Minimum optical phonon frequency and formation energy for crystals of space group R3m that contain nitrogen

Using MACE-MPA-0 as implemented in MACE, the minimum optical phonon frequency and formation energy were calculated for 11 crystals of space group R3m that contain nitrogen. The results are shown below.

\begin{tabular}{lrr}
\hline
crystal & min. optical phonon at Γ (cm⁻¹) & formation energy (eV/atom) \\
\hline
Zr3Ti4N7 & 79.6 & -1.72 \\
HfTi4Nb2N7 & 69.5 & -1.55 \\
Hf3TiC3N & 90.0 & -1.21 \\
ScB4N5 & 70.0 & -0.92 \\
YScGa2N4 & -137.6 & -0.84 \\
ZrVSiN & 91.4 & -0.77 \\
ScBN2 & 151.9 & -0.74 \\
Al5P3N2 & 70.2 & -0.69 \\
TaWCN & 45.6 & -0.47 \\
AlFe3N4 & 74.7 & -0.29 \\
Ga2In2Sb3N & 28.1 & 0.05 \\
\hline
\end{tabular}

If we sort the crystals by formation energy, the minimum optical phonon frequency goes up and down without a clear pattern. Looking down the formation energy column, the largest value belongs to Ga2In2Sb3N (0.05 eV/atom) and the smallest to Zr3Ti4N7 (-1.72 eV/atom). Look at the phonon frequencies listed in the table. Any value printed with a minus sign is really an imaginary frequency, and its presence means the structure is not stable in the form given.